Computed minimum direct gap, energy above the bulk and electron affinity for sheets that contain oxygen

For 9 sheets that contain oxygen, the minimum direct gap, energy above the bulk and electron affinity come from calculations with PBE+D3(BJ) in the unnamed code. The table collects them.

| crystal | form | minimum direct gap (eV) | energy above the bulk (J/m²) | electron affinity (eV) |
|---|---|---|---|---|
| NiO2 | 3 layers | 1.227 | 0.345 | 6.96 |
| ZnSn2O3 | single layer | 2.393 | 0.343 | 2.88 |
| MgSn2O3 | single layer | 2.252 | 0.356 | 2.62 |
| AlHO2 | 4 layers | 4.499 | 1.089 | 1.25 |
| LiHO | 4 layers | 3.885 | 0.474 | 1.04 |
| HgSO4 | single layer | 2.323 | 0.557 | 5.08 |
| MgZnH4O4 | 3 layers | 2.615 | 0.608 | 1.23 |
| Au2SO4 | 2 layers | 1.698 | 0.326 | 4.37 |
| ZnH2O2 | 4 layers | 2.407 | 0.598 | 1.48 |

The highest energy above the bulk belongs to AlHO2, at 1.089 J/m². The lowest belongs to Au2SO4, at 0.326 J/m². As a tendency, the energy above the bulk is higher in crystals whose minimum direct gap is larger.

An exception to the trend: ZnSn2O3 has a larger minimum direct gap than MgSn2O3 (2.393 eV against 2.252 eV), but a lower energy above the bulk (0.343 J/m² against 0.356 J/m²). Of the crystals in the table, 4 contain hydrogen. They average 0.692 J/m² in energy above the bulk. The remaining crystals average 0.385 J/m².